This table records the density of states near the Fermi level, volume per atom and net spin moment per atom calculated for 14 crystals of space group I4/m. VASP was used with PBEsol throughout.

| crystal | DOS within 0.2 eV of the Fermi level (states/eV per atom) | volume per atom (Å³) | net moment per atom (μB) |
|---|---|---|---|
| V4CrN5 | 0.75 | 8.5 | 0.06 |
| Li4VH4 | 0.06 | 9.2 | 0.33 |
| VW4N5 | 0.54 | 9.9 | 0.22 |
| Ta4VN5 | 0.47 | 10.2 | 0.13 |
| Li4MoO4 | 0.29 | 10.2 | 0.07 |
| Fe4Co | 0.73 | 11.0 | 2.28 |
| La2AlRuO6 | 0.43 | 11.4 | 0.10 |
| La2GaRuO6 | 0.46 | 11.9 | 0.10 |
| Ca2HfRuO6 | 0.28 | 12.0 | 0.20 |
| Sr2TiMoO6 | 0.31 | 12.1 | 0.00 |
| Sr2CoWO6 | 0.46 | 12.1 | 0.30 |
| Sr2NbRuO6 | 0.33 | 12.4 | 0.10 |
| Ba2CuWO6 | 0.13 | 13.2 | 0.09 |
| Sr2CaRuO6 | 0.43 | 13.4 | 0.20 |

Sorting the crystals by net spin moment per atom did not bring the densities of states near the Fermi level into any clear order. The calculated net spin moment per atom was largest for Fe4Co (2.28 μB) and smallest for Sr2TiMoO6 (0.00 μB).